Results for crystals that contain gallium, formation energy and density of states near the Fermi level

Calculated here with PBEsol in GPAW: formation energy and density of states near the Fermi level of 9 crystals that contain gallium, one row per crystal. Unlike the other columns, the mean atomic mass was not obtained from the calculations. It follows from the formula.

| crystal | structure | mean atomic mass (u) | formation energy (eV/atom) | DOS within 0.2 eV of the Fermi level (states/eV per atom) |
|---|---|---|---|---|
| Ga3W | I4/mmm | 98.25 | 0.1045 | 0.7 |
| Ga4Ag | P-6m2 | 77.35 | -0.0113 | 0.3 |
| V2Ga2CoRe3 | R3m | 107.36 | -0.0868 | 0.6 |
| SrGaCu2 | R-3m | 71.11 | -0.2470 | 0.5 |
| Lu3Mn3Ga2Si | P-6 | 95.25 | -0.3483 | 0.9 |
| Hf6Ga2Fe | P-62m | 140.69 | -0.3691 | 1.1 |
| LiGaAgPt | F-43m | 94.90 | -0.4316 | 0.3 |
| YGaSi | P-62m | 62.24 | -0.5403 | 0.3 |
| AlGaNiRu | P4mm | 64.12 | -0.5424 | 0.4 |

There is a general tendency for a higher mean atomic mass to come with a higher density of states near the Fermi level. An exception is Ga4Ag against AlGaNiRu. Its mean atomic mass is higher (77.35 u against 64.12 u), yet its density of states near the Fermi level is lower (0.3 states/eV per atom against 0.4 states/eV per atom).